# Table of formation energy and volume per atom for crystals that contain gold

Using Quantum ESPRESSO 7.5, the formation energy and volume per atom of 17 crystals that contain gold were calculated with LDA. The results are tabulated below. The mean atomic mass is derived from the chemical formula rather than from the calculations. Slightly too small volumes, and hence slightly too high densities, are usually given by LDA.

| crystal | formation energy (eV/atom) | mean atomic mass (u) | volume per atom (Å³) |
|---|---|---|---|
| MnAuC2O6 (R-3) | -1.2461 | 37 | 10.22 |
| K5AuAsP (P6_3mc) | -0.4459 | 62 | 30.32 |
| Ti3Au (Pm-3n) | -0.4455 | 85 | 15.52 |
| Ni2AuPtSi2 (P3m1) | -0.3659 | 94 | 13.36 |
| Ag3AuS2 (R32) | -0.0357 | 97 | 21.76 |
| SrAuGe3 (I4mm) | -0.4785 | 100 | 20.60 |
| Mn3AuIrMo3 (Pm) | 0.0331 | 105 | 13.24 |
| MgAuSb (half-Heusler) | -0.4652 | 114 | 21.78 |
| ScAuSn (half-Heusler) | -0.8653 | 120 | 21.38 |
| KAuTe (P6_3/mmc) | -0.6120 | 121 | 29.06 |
| CoAuSn2 (Imm2) | -0.1450 | 123 | 18.59 |
| CuAuSn2 (Imm2) | -0.1411 | 124 | 19.84 |
| In3Ag2Au (Amm2) | -0.0326 | 126 | 19.22 |
| AgAuSn2 (Imm2) | -0.1255 | 136 | 21.71 |
| Au2HgSiTe4 (I-42m) | 0.0240 | 142 | 29.70 |
| ZnAu3 (R-3m) | -0.0931 | 164 | 15.80 |
| AuPt (CsCl type) | 0.1237 | 196 | 15.63 |

In these data, the mean atomic mass gives no clear indication of the volume per atom. The volume per atom is largest for K5AuAsP and smallest for MnAuC2O6, with values of 30.32 Å³ and 10.22 Å³ respectively.